**Calculated Drude plasma energy and longitudinal speed of sound of crystals that contain silicon**

The Drude plasma energy and longitudinal speed of sound reported here for 6 crystals that contain silicon are calculated values. They were obtained with Quantum ESPRESSO 7.5, using PBEsol.

| crystal | structure | Drude plasma energy (eV) | longitudinal speed of sound (km/s) |
|---|---|---|---|
| NbMoSi | P3m1 | 6.021 | 5.7 |
| CoNiSi4 | P4/mmm | 5.629 | 7.7 |
| HfMoSi | P3m1 | 4.225 | 4.7 |
| ZrFe2Si2 | I4/mmm | 4.141 | 7.1 |
| CaSi | Cmcm | 3.030 | 6.7 |
| SrSi | Cmcm | 2.552 | 5.0 |

When the crystals are compared by Drude plasma energy, no consistent trend in the longitudinal speed of sound is observed.